Table of electron affinity and band gap: sheets that contain selenium

The table below gives the electron affinity and band gap of 11 sheets that contain selenium. All values were calculated with rev-vdW-DF2 in CP2K. The calculations used structures that had first been relaxed with PBE+D3(BJ).

| crystal | form | electron affinity (eV) | band gap (eV) |
|---|---|---|---|
| WMoSe4 | single layer | 3.688 | 1.5 |
| WSe2 | 4 layers | 3.956 | 1.0 |
| GaSe | single layer | 4.066 | 1.9 |
| Bi5SbTe8Se | single layer | 4.389 | 0.8 |
| SrSbSe3 | single layer | 4.768 | 1.4 |
| In3Se2S | 2 layers | 4.779 | 1.0 |
| PtSnSe4 | single layer | 4.794 | 0.9 |
| InSe | 3 layers | 4.875 | 0.7 |
| HfSe2 | 4 layers | 5.210 | 0.5 |
| ZrHfSe4 | single layer | 5.289 | 0.4 |
| ZrHf2Se4S2 | 2 layers | 5.369 | 0.5 |

No crystal in the table exceeds the electron affinity of ZrHf2Se4S2, which is 5.369 eV, and none falls below that of WMoSe4, which is 3.688 eV. On the whole, a larger band gap goes together with a smaller electron affinity in this table.

The tendency does not hold for In3Se2S and Bi5SbTe8Se. With 1.0 eV against 0.8 eV, In3Se2S has the larger band gap, but with 4.779 eV against 4.389 eV, its electron affinity is larger. Averaged over the 3 crystals that contain hafnium, the electron affinity is 5.289 eV. The remaining crystals give a mean of 4.414 eV.